This table holds 11 crystals of space group P-6m2 that contain copper. The density of states near the Fermi level, volume per atom and formation energy shown for each were calculated with PBE in the unnamed plane-wave code.

```
crystal    DOS within 0.2 eV of the Fermi level (states/eV per atom)  volume per atom (Å³)  formation energy (eV/atom)
Al2CuHgO4                                                       0.23                 11.55                     -1.9417
In3Cu5                                                          0.24                 16.62                      0.0735
Al3Cu5                                                          0.25                 13.76                     -0.1410
Cu5Sn3                                                          0.30                 17.39                      0.1335
Sc2CuPbO6                                                       0.31                 12.85                     -1.9296
InCu2Sb                                                         0.32                 19.36                     -0.0176
Al2Ni3Cu                                                        0.49                 11.97                     -0.4018
In2Ni3Cu                                                        0.55                 14.43                      0.0110
Cu2TeSe                                                         0.57                 19.07                     -0.0019
Cu2SeO                                                          0.68                 13.19                     -0.0677
Cu2SeS                                                          0.72                 16.10                     -0.0343
```

The highest formation energy in the table belongs to Cu5Sn3 (0.1335 eV/atom), the lowest to Al2CuHgO4 (-1.9417 eV/atom). A larger volume per atom tends to come with a higher formation energy here, although the pattern is not strict. There are exceptions, such as InCu2Sb and In3Cu5: InCu2Sb has the larger volume per atom (19.36 Å³ against 16.62 Å³), yet its formation energy is lower (-0.0176 eV/atom against 0.0735 eV/atom). I split the table into the 3 crystals that contain oxygen and the remaining ones. Their mean formation energies are -1.3130 eV/atom and -0.0473 eV/atom.